Computed mean nearest-neighbour distance, density and minimum direct gap for crystals that contain zirconium

Below are mean nearest-neighbour distance, density and minimum direct gap of 11 crystals that contain zirconium. The values come from LDA calculations run in Quantum ESPRESSO. Unlike the other columns, mean atomic mass is fixed by the formula.

| crystal | structure | mean nearest-neighbour distance (Å) | mean atomic mass (u) | density (g/cm³) | minimum direct gap (eV) |
|---|---|---|---|---|---|
| ZrCoSb | half-Heusler | 2.5879 | 91 | 8.46 | 1.79 |
| ZrSnPb2O6 | P4/mmm | 2.1911 | 72 | 8.85 | 2.41 |
| ZrNCl | R-3m | 2.3080 | 47 | 4.71 | 2.08 |
| ZrHfTiO6 | P3m1 | 2.0883 | 46 | 7.67 | 2.05 |
| BaNaZrNbO6 | F-43m | 2.1619 | 44 | 5.52 | 2.35 |
| ZrGeO3 | Amm2 | 1.9354 | 42 | 5.16 | 2.96 |
| ZrO2 | P2_1/c | 2.0707 | 41 | 6.02 | 3.68 |
| Zr2SiGeO8 | I-4m2 | 1.7505 | 34 | 5.14 | 5.03 |
| ZrTiO4 | P2_1 | 1.9741 | 34 | 5.47 | 2.63 |
| ZrTiO4 | Pmmn | 1.9750 | 34 | 5.57 | 2.25 |
| ZrTi3O8 | C2/m | 1.9456 | 30 | 4.71 | 1.96 |

As a rule, the mean atomic mass is higher in crystals whose mean nearest-neighbour distance is larger. ZrTiO4 (Pmmn) and ZrGeO3 go against this tendency. ZrTiO4 (Pmmn) has the larger mean nearest-neighbour distance (1.9750 Å against 1.9354 Å), yet its mean atomic mass is lower: 34 u against 42 u. Compare ZrSnPb2O6 and BaNaZrNbO6: mean nearest-neighbour distance nearly equal at 2.1911 Å and 2.1619 Å, mean atomic mass well apart at 72 u and 44 u.